Crystals of three elements: minimum optical phonon frequency, effective electron mass, maximum zone-centre phonon frequency without LO shift and refractive index

For 8 crystals of three elements, I calculated the minimum optical phonon frequency, effective electron mass, maximum zone-centre phonon frequency without LO shift and refractive index with r2SCAN+D3(BJ)-ATM in the unnamed plane-wave code. The results are in the table below.

```
crystal            min. optical phonon at Γ (cm⁻¹)  electron mass (mₑ)  max. phonon at Γ, no LO shift (cm⁻¹)  long-wavelength refractive index
Al3AsP2 (P3m1)                               83.14                 0.3                                448.60                             2.754
K3TaO8 (I-42m)                               45.81                 1.5                                905.30                             1.622
LiScO2 (P6_3/mmc)                          -141.83                 0.6                                943.76                             1.859
LaLuSe3 (Pnma)                               28.85                 1.1                                211.23                             2.700
YAgO2 (R-3m)                                 88.59                 0.6                                614.97                             2.148
La2Si2O7 (P2_1/m)                            55.30                 0.9                               1030.71                             1.775
SrCa2As2 (P-3m1)                             99.95                 0.7                                223.01                             2.539
GaAlP2 (P3m1)                                95.63                 0.3                                446.23                             2.880
```

The refractive index and the effective electron mass tend to move in opposite directions: crystals with a higher refractive index mostly show a smaller effective electron mass. This does not hold for LaLuSe3 and LiScO2. The refractive index of LaLuSe3 is higher, at 2.700 against 1.859, but its effective electron mass is larger, at 1.1 mₑ against 0.6 mₑ. In the table of phonon frequencies, a negative value should be read as an imaginary frequency. It indicates that the structure is not stable in this form.